Mean nearest-neighbour distance and formation energy for a set of crystals of space group Pmm2

Calculations with PBE+D4 in CP2K were performed for 9 crystals of space group Pmm2, and the resulting mean nearest-neighbour distance and formation energy are collected in the table below.

<table>
<tr><th>crystal</th><th>mean nearest-neighbour distance (Å)</th><th>formation energy (eV/atom)</th></tr>
<tr><td>Al2CuAg</td><td>2.6485</td><td>−0.0486</td></tr>
<tr><td>In6Sb3AsP2</td><td>2.6916</td><td>−0.0877</td></tr>
<tr><td>Al2In2BiSbAs2</td><td>2.6025</td><td>−0.1005</td></tr>
<tr><td>Al2In2SbAs2N</td><td>2.3307</td><td>−0.1374</td></tr>
<tr><td>Ga6Sb3AsP2</td><td>2.5014</td><td>−0.1875</td></tr>
<tr><td>Al2In2SbAs2P</td><td>2.5083</td><td>−0.2381</td></tr>
<tr><td>Al6Sb3AsP2</td><td>2.5036</td><td>−0.2729</td></tr>
<tr><td>Al4SbAs2P</td><td>2.4386</td><td>−0.3572</td></tr>
<tr><td>LaSbN2Cl2</td><td>2.4053</td><td>−0.6810</td></tr>
</table>

A larger mean nearest-neighbour distance tends to go with a higher formation energy in this table. This does not hold for Al6Sb3AsP2 and Al2In2SbAs2N. The mean nearest-neighbour distance of Al6Sb3AsP2 is larger (2.5036 Å against 2.3307 Å), but its formation energy is lower (−0.2729 eV/atom against −0.1374 eV/atom). A mean formation energy of −0.1409 eV/atom is found for the 4 crystals that contain indium, compared with −0.3094 eV/atom for the rest. Along Al6Sb3AsP2 −0.2729 eV/atom, Ga6Sb3AsP2 −0.1875 eV/atom, In6Sb3AsP2 −0.0877 eV/atom, where only one element moves down its group, each step is accompanied by a rise in the formation energy.